## Outward shift of the neighbours and maximum shift of a host atom across point defects in crystals that contain tantalum

The numbers in this table are calculated, not measured: outward shift of the neighbours and maximum shift of a host atom for 10 point defects in crystals that contain tantalum, from PET-OMat-S runs in UPET 0.3.1.

```
crystal,crystal structure,defect,mean outward shift of neighbours (Å),max. shift of a host atom (Å)
Y2TaNbO8,C2,"Nb-on-Y antisite (site 2 of 2), cell of 24 atoms",-0.08,0.11
TaNbC,P3m1,"Ta-on-Nb antisite, cell of 27 atoms",-0.01,0.01
Ta2NbSi6,C222,"Nb-on-Ta antisite, cell of 36 atoms",0.00,0.01
TaWC,P3m1,"Ta-on-W antisite, cell of 27 atoms",0.00,0.02
Ta4Zn5,I4/mmm,"Ta-on-Zn antisite (14-fold site), cell of 27 atoms",0.01,0.12
Hf2TaNbN4,P3m1,"Hf vacancy (site 2 of 2), cell of 31 atoms",0.06,0.06
TaN,WC type,"Ta vacancy, cell of 35 atoms",0.11,0.12
Li2TaNbO6,Amm2,"Li vacancy, cell of 29 atoms",0.15,0.27
Mg2TaMoO6,R3,"Mg vacancy (site 1 of 2), cell of 39 atoms",0.17,0.21
TaRuSb,half-Heusler,"Sb-on-Ru antisite, cell of 24 atoms",0.17,0.25
```

Maximum shift of a host atom and outward shift of the neighbours tend to go up together here: where the maximum shift of a host atom is larger, the outward shift of the neighbours is mostly larger as well. The Nb-on-Y antisite in Y2TaNbO8 and the Nb-on-Ta antisite in Ta2NbSi6 don't fit this. The maximum shift of a host atom of the Nb-on-Y antisite in Y2TaNbO8 is larger (0.11 Å vs. 0.01 Å), but its outward shift of the neighbours of -0.08 Å is smaller than the 0.00 Å of the Nb-on-Ta antisite in Ta2NbSi6.